For 18 crystals that contain carbon, the elastic constant C13, bulk modulus and volume per atom were calculated with MACE-MPA-0 using MACE 0.3.16, and the results are collected in the table.

| crystal | structure | C13 (GPa) | bulk modulus (GPa) | volume per atom (Å³) |
|---|---|---|---|---|
| HfW2Mo3C6 | P3m1 | 243 | 366.7 | 10.7 |
| TiTa3VC5 | I4mm | 146 | 331.3 | 10.6 |
| Nb2WCN2 | P-6m2 | 213 | 300.2 | 10.7 |
| V5CN4 | R-3m | 233 | 288.1 | 8.6 |
| Zr2Hf2CN3 | P-3m1 | 119 | 247.9 | 12.3 |
| HfVCN | R3m | 154 | 244.9 | 10.5 |
| Zr5C2O3 | R-3m | 160 | 224.0 | 12.7 |
| HfTa3C2O2 | P3m1 | 155 | 220.5 | 11.6 |
| HfMoC | P3m1 | 137 | 213.2 | 13.7 |
| HfTa3Al2C2 | P3m1 | 113 | 185.8 | 14.9 |
| ZnAlNi6C2 | P4/mmm | 110 | 182.1 | 10.6 |
| Ga2CO | P-6m2 | 133 | 163.5 | 12.3 |
| HfTaAlC | P-6m2 | 99 | 161.4 | 15.4 |
| YFeBC | P4mm | 108 | 149.0 | 12.2 |
| Ti7NbC4 | R3m | 80 | 145.8 | 13.4 |
| In2CO | P4/mmm | 104 | 133.9 | 13.7 |
| Si3Sn2C3 | P3m1 | 61 | 94.4 | 16.3 |
| Si12Sn3C | P3m1 | 35 | 67.9 | 21.3 |

Of the crystals in the table, HfW2Mo3C6 had the highest elastic constant C13, at 243 GPa, and Si12Sn3C the lowest elastic constant C13, at 35 GPa. A higher bulk modulus tended to go with a higher elastic constant C13 in this set.

Comparing TiTa3VC5 with Zr5C2O3 went against the tendency: the bulk modulus of TiTa3VC5 was higher (331.3 GPa against 224.0 GPa), yet its elastic constant C13 was lower (146 GPa against 160 GPa). Among the crystals in the table, 4 contain nitrogen. Their mean elastic constant C13 came to 180 GPa, while the remaining crystals averaged 120 GPa.